**Crystals that contain tantalum: basal-plane product of resistivity and mean free path, Drude plasma energy and volume per atom**

I calculated the basal-plane product of resistivity and mean free path, Drude plasma energy and volume per atom of 7 crystals that contain tantalum with r2SCAN, using the unnamed code, and collected the results in the following table.

| crystal | basal-plane product of resistivity and mean free path (×10⁻¹⁶ Ω m²) | Drude plasma energy (eV) | volume per atom (Å³) |
|---|---|---|---|
| TiTaAlRu (P4mm) | 6.961 | 4.2 | 15.9 |
| TaV (P4/mmm) | 4.209 | 6.7 | 15.8 |
| TaP (NiAs type) | 18.079 | 3.5 | 15.7 |
| TaNiSi4 (R-3m) | 13.037 | 4.9 | 14.7 |
| TaAlRu2 (P4/mmm) | 23.568 | 3.4 | 14.5 |
| Ti2TaC3 (P-3m1) | 12.387 | 5.4 | 10.5 |
| TiTaVN3 (P-6) | 28.950 | 3.2 | 10.4 |

I found that a larger volume per atom usually went together with a smaller basal-plane product of resistivity and mean free path. TaP and Ti2TaC3 went against this. With 15.7 Å³, TaP had a larger volume per atom than Ti2TaC3, which had 10.5 Å³. Even so, the basal-plane product of resistivity and mean free path of TaP, 18.079 ×10⁻¹⁶ Ω m², was larger than that of Ti2TaC3, 12.387 ×10⁻¹⁶ Ω m². TiTaAlRu had the largest volume per atom of all the crystals, 15.9 Å³, whereas the volume per atom of TiTaVN3 was the smallest, 10.4 Å³. For the 3 crystals that contain titanium, the mean volume per atom came to 12.3 Å³, compared with 15.2 Å³ for all the others. For TaV and TaP, the volume per atom was nearly equal, 15.8 Å³ against 15.7 Å³, yet the basal-plane product of resistivity and mean free path differed clearly, 4.209 ×10⁻¹⁶ Ω m² against 18.079 ×10⁻¹⁶ Ω m².